Computed volume per atom and effective electron mass for a set of crystals that contain oxygen

We report the volume per atom and effective electron mass of 15 crystals that contain oxygen. Every value results from a calculation with revTPSS in VASP.

| crystal | volume per atom (Å³) | electron mass (mₑ) |
|---|---|---|
| LiTaO3 (R-3) | 11.3 | 2.7 |
| BaZrAl2O6 (I-42m) | 10.8 | 1.9 |
| BaHfAl2O6 (I-42m) | 10.7 | 1.7 |
| BiFeO3 (R3m) | 12.8 | 1.4 |
| VAg3O4 (C2/c) | 14.2 | 1.2 |
| TiO2 (P6_222) | 20.2 | 1.2 |
| ZrTi3O8 (Immm) | 11.2 | 1.0 |
| Li2TiTeO6 (R3) | 10.0 | 1.0 |
| ZrO2 (Pnma) | 21.4 | 0.8 |
| ZrGe2SnO6 (R3m) | 14.0 | 0.7 |
| Ca2MgP2O8 (R-3m) | 11.1 | 0.4 |
| Ca2GeO4 (I4/mmm) | 11.8 | 0.4 |
| MgCdSnO3 (Pmm2) | 17.4 | 0.4 |
| LaLuAl2O6 (P-3m1) | 12.2 | 0.4 |
| GeSnO4 (I4_1/a) | 10.5 | 0.1 |

The largest volume per atom belongs to ZrO2 (21.4 Å³) and the smallest volume per atom to Li2TiTeO6 (10.0 Å³). We find no clear trend linking the effective electron mass to the volume per atom across these crystals.